Defect formation energy, maximum gap near the Fermi level, maximum shift of a host atom and outward shift of the neighbours of point defects in crystals that contain oxygen: calculated values

Calculations with PBE in Quantum ESPRESSO were made for 10 point defects in crystals that contain oxygen, and the defect formation energy, maximum gap near the Fermi level, maximum shift of a host atom and outward shift of the neighbours obtained from them are listed below.

```
crystal    crystal structure                                                               defect  defect formation energy (eV)  max. gap near the Fermi level (eV)  max. shift of a host atom (Å)  mean outward shift of neighbours (Å)
MgCr2O4               spinel                                  Mg-on-Cr antisite, cell of 28 atoms                         -1.46                               0.982                            0.1                                 0.077
HfTiO4               P-42_1m                                  Ti-on-Hf antisite, cell of 24 atoms                          1.47                               2.311                            0.2                                -0.079
SiGe3O8                   C2                            O vacancy (site 4 of 4), cell of 23 atoms                          2.95                               3.661                            0.4                                -0.284
BeSO4                    I-4                                          O vacancy, cell of 29 atoms                          3.01                               5.659                            0.3                                 0.056
ScInO3              P6_3/mmc                                  In-on-Sc antisite, cell of 30 atoms                          4.98                               2.130                            0.1                                 0.047
CaZrNb2O8                 C2                            O vacancy (site 3 of 4), cell of 23 atoms                          5.64                               2.502                            0.3                                -0.176
CaSc2CO2              I4/mmm                                          O vacancy, cell of 29 atoms                          6.15                               0.619                            0.1                                 0.037
MgHfTa2O8                 C2                    Mg-on-Ta antisite (site 1 of 2), cell of 24 atoms                          8.11                               3.610                            0.2                                 0.159
Ga3PO7                   R3m                                         Ga vacancy, cell of 32 atoms                          9.52                               2.795                            0.2                                 0.057
KTaO3                 P4/mmm  Ta vacancy, −1% biaxial strain in the (001) plane, cell of 29 atoms                         17.93                               2.612                            0.2                                 0.096
```

The maximum gap near the Fermi level ranged from 0.619 eV for the O vacancy in CaSc2CO2 to 5.659 eV for the O vacancy in BeSO4. Crystals with a larger maximum gap near the Fermi level tended to have a larger maximum shift of a host atom as well. This did not hold for the Mg-on-Ta antisite in MgHfTa2O8 and the O vacancy in CaZrNb2O8. The maximum gap near the Fermi level of the Mg-on-Ta antisite in MgHfTa2O8 was larger (3.610 eV against 2.502 eV), while its maximum shift of a host atom was smaller (0.2 Å against 0.3 Å). The defect energies referred to neutral defects and to atoms exchanged with the pure elements.